**Calculated mean nearest-neighbour distance and Poisson's ratio of crystals that contain mercury**

The table lists the mean nearest-neighbour distance and Poisson's ratio of 17 crystals that contain mercury, calculated with Stillinger-Weber in LAMMPS.

| crystal | structure | mean nearest-neighbour distance (Å) | Poisson's ratio |
|---|---|---|---|
| Zn3Hg2S5 | R3m | 2.39 | 0.3546 |
| Hg4Te3Se | Pmm2 | 2.72 | 0.3464 |
| ZnHg5Te3Se3 | Cm | 2.64 | 0.3414 |
| ZnCd2HgSe3S | Pm | 2.50 | 0.2857 |
| HgZnTe2 | P6_3mc | 2.68 | 0.3409 |
| Hg2TeS | P3m1 | 2.60 | 0.3568 |
| ZnCdHg2Te4 | Pmm2 | 2.72 | 0.3316 |
| Cd3HgTe2SeS | P3m1 | 2.64 | 0.2930 |
| Cd3HgTe4 | P-43m | 2.80 | 0.3104 |
| Zn2HgTe3 | P3m1 | 2.66 | 0.3358 |
| Zn3HgSe4 | P3m1 | 2.47 | 0.3200 |
| Hg4Se3S | P-4m2 | 2.60 | 0.3389 |
| Cd3Hg3Te4Se2 | P3m1 | 2.71 | 0.3158 |
| Zn2Hg2TeSe2S | P3m1 | 2.51 | 0.3388 |
| Zn3HgTeSe3 | Cm | 2.51 | 0.3178 |
| ZnCd2HgS4 | Amm2 | 2.44 | 0.2865 |
| Zn2Hg3Se2S3 | Cm | 2.43 | 0.3502 |

Comparing the mean nearest-neighbour distance with the Poisson's ratio, no clear pattern appears in these data. Although ZnCd2HgS4 and Zn2Hg3Se2S3 are nearly equal in mean nearest-neighbour distance, 2.44 Å against 2.43 Å, they differ clearly in Poisson's ratio, 0.2865 against 0.3502.